Below are 15 point defects in crystals that contain oxygen with their change in volume per atom and distance to the site's neighbours. Each value was computed in the chgnet package at the CHGNet 0.3.0 level.

```
crystal    crystal structure                      defect  change in volume (%)  mean distance to neighbours (Å)
Zn2CdO3               P6_3mc  As-doped, cell of 36 atoms                   2.8                           2.5572
Li2NbSbO6                 R3  Pb-doped, cell of 40 atoms                   4.9                           2.5446
TiO2                    Pnma  Cl-doped, cell of 24 atoms                   2.5                           2.4255
HfMnO3                   R3c  Sb-doped, cell of 40 atoms                   2.1                           2.3847
ZrHf3O8                P-4m2                    8.33% Bi                   1.9                           2.2756
CdSnO3                   R32  In-doped, cell of 30 atoms                   0.4                           2.2267
Zr3GeO8                I-42m   V-doped, cell of 24 atoms                  −2.3                           2.1780
RuO2                  rutile                     6.25% F                   1.1                           2.1135
Li7TaO6                   R3                     16.7% N                   2.3                           2.0917
CoAgO2              P6_3/mmc                    8.33% Zn                   1.1                           2.0753
MgCr2O4               spinel                    12.5% Mn                   0.2                           2.0491
SrTiO3      cubic perovskite   W-doped, cell of 40 atoms                   1.4                           2.0062
Li2TaNbO6                R-3   W-doped, cell of 40 atoms                  −0.7                           1.9578
MgZnO2                  P3m1                    11.1% Ga                  −0.2                           1.9003
Ni2SiO4               spinel                     3.12% C                   0.1                           1.8614
```

The distance to the site's neighbours spans from 1.8614 Å for Ni2SiO4 with 3.12% C to 2.5572 Å for As-doped Zn2CdO3. A larger distance to the site's neighbours usually goes with a larger change in volume per atom in this table. Compare V-doped Zr3GeO8 and W-doped SrTiO3. V-doped Zr3GeO8 has the larger distance to the site's neighbours, 2.1780 Å against 2.0062 Å. Its change in volume per atom, −2.3 %, is still smaller than the 1.4 % of W-doped SrTiO3. In-doped CdSnO3 and Li7TaO6 with 16.7% N are another exception. In-doped CdSnO3 has the larger distance to the site's neighbours, 2.2267 Å against 2.0917 Å. Yet its change in volume per atom is smaller, 0.4 % against 2.3 %.